Calculated values of Poisson's ratio, shear modulus and formation energy for crystals of three elements

The table below lists the Poisson's ratio, shear modulus and formation energy of 9 crystals of three elements. All values were calculated with PET-MAD-S 1.6 in UPET.

```
crystal   structure  Poisson's ratio  shear modulus (GPa)  formation energy (eV/atom)
VTlC2           R3m           0.3692                   35                       0.889
CuAu3Sn4       P2/m           0.3745                   22                      -0.084
In4Sb3P        Pmm2           0.2953                   22                      -0.243
Ti2ZnSi        Pmmm           0.3242                   49                      -0.462
GaInSe3    P6_3/mmc           0.3692                   18                      -0.500
ZrW2N3       Cmc2_1           0.2609                  168                      -0.715
Sc2GeS         R-3m           0.2468                   49                      -1.522
Mg3Se2S      Cmc2_1           0.3424                   18                      -1.541
K2ClF        P4/mmm           0.2599                   14                      -2.501
```

The Poisson's ratio broadly follows the formation energy. The tendency does not hold for In4Sb3P and GaInSe3. Although the formation energy is higher for In4Sb3P, at -0.243 eV/atom compared with -0.500 eV/atom, its Poisson's ratio of 0.2953 is lower than the 0.3692 of GaInSe3. The Poisson's ratio is highest for CuAu3Sn4 (0.3745). It is lowest for Sc2GeS (0.2468). Sc2GeS and Mg3Se2S have nearly the same formation energy, -1.522 eV/atom and -1.541 eV/atom. Their Poisson's ratios differ clearly, at 0.2468 and 0.3424.